**Table of bulk modulus and volume per atom for crystals that contain tin**

The table lists the bulk modulus and volume per atom of 9 crystals that contain tin, calculated with MACE-MPA-0 in MACE 0.3.16.

| crystal | structure | bulk modulus (GPa) | volume per atom (Å³) |
|---|---|---|---|
| Cd2Sn2Te3Se | P4/mmm | 40.18 | 29.44 |
| Ge3SnPb3C | Amm2 | 50.11 | 27.62 |
| Si9Sn5 | Imm2 | 70.42 | 25.05 |
| Si3Ge6Sn | Cm | 70.67 | 23.35 |
| CuAuSn2 | P-6m2 | 70.45 | 21.61 |
| Be2GeSnAs4 | I-4 | 64.72 | 21.47 |
| BaSn2PbO6 | Fm-3m | 127.09 | 14.30 |
| ScInSiSnO7 | P1 | 105.35 | 13.48 |
| GeSnO4 | I-4m2 | 148.06 | 12.62 |

Of all entries, GeSnO4 has the highest bulk modulus (148.06 GPa) and Cd2Sn2Te3Se the lowest (40.18 GPa). Crystals with a larger volume per atom mostly have a lower bulk modulus.

The tendency does not hold for Si3Ge6Sn and Be2GeSnAs4. Although the volume per atom of Si3Ge6Sn, 23.35 Å³, is larger than that of Be2GeSnAs4, 21.47 Å³, its bulk modulus of 70.67 GPa is higher than the 64.72 GPa of Be2GeSnAs4. Of the crystals, 3 contain oxygen. Their mean bulk modulus is 126.83 GPa, compared with 61.09 GPa for the remainder.